Change in volume per atom, substitution energy and distance to the site's neighbours of point defects in crystals that contain oxygen

We calculate the change in volume per atom, substitution energy and distance to the site's neighbours of 19 point defects in crystals that contain oxygen with r2SCAN, running VASP, and collect the results in this table.

```
crystal	crystal structure	defect	change in volume (%)	substitution energy (eV)	mean distance to neighbours (Å)
CaH2CClO3	C2/m	Mg-doped, cell of 32 atoms	-3.32	2.15	2.3288
Hf3SnO8	Immm	Al-doped, cell of 24 atoms	-2.79	5.18	1.9655
BaTiO3	Amm2	Gd-doped, cell of 30 atoms	-2.60	-0.21	2.7618
MgZn2CdO4	Amm2	Ga-doped, cell of 32 atoms	-1.86	-1.57	1.8784
IrO2	P4_2/mnm	H-doped, cell of 24 atoms	-0.90	2.87	1.9146
HfSnO4	P-4m2	Ta-doped, cell of 24 atoms	-0.13	-3.46	2.0121
ScIn3O6	R3	Ti-doped, cell of 40 atoms	-0.11	1.98	2.0277
SrTiO3	cubic perovskite	Ga-doped, cell of 35 atoms	0.06	6.07	1.9750
BaO	NiAs type	Rb-doped, cell of 36 atoms	0.49	3.88	2.9196
CsRbSb2O6	Fm-3m	Sr-doped, cell of 40 atoms	0.58	-5.24	2.7877
GaInO3	R3c	Ge-doped, cell of 40 atoms	0.85	2.07	1.9453
ZrSO	P4/nmm	As-doped, cell of 24 atoms	1.15	2.90	2.9555
Al2O3	R-3c	V-doped, cell of 40 atoms	1.35	2.27	1.9955
SiO2	P6_322	Br-doped, cell of 36 atoms	1.52	5.75	2.4581
Sr3V2O8	R-3m	Ta-doped, cell of 26 atoms	3.04	-0.31	1.8416
Zr3GeO8	I-42m	P-doped, cell of 24 atoms	8.35	8.16	2.5222
Si3Bi2O9	P6_3/m	Se-doped, cell of 28 atoms	8.72	5.07	2.2408
BPO4	I-4	Ge-doped, cell of 30 atoms	9.56	5.02	1.9039
SiGe3O8	Cmmm	As-doped, cell of 24 atoms	28.83	8.56	2.4215
```

The table's largest distance to the site's neighbours belongs to As-doped ZrSO (2.9555 Å), its smallest to Ta-doped Sr3V2O8 (1.8416 Å). In these data, the distance to the site's neighbours does not follow the substitution energy in any clear way. Nearly equal substitution energies (2.87 eV for H-doped IrO2, 2.90 eV for As-doped ZrSO) go with clearly different distances to the site's neighbours (1.9146 Å and 2.9555 Å).

Each defect energy describes a neutral defect whose atoms come from or go to the pure elements.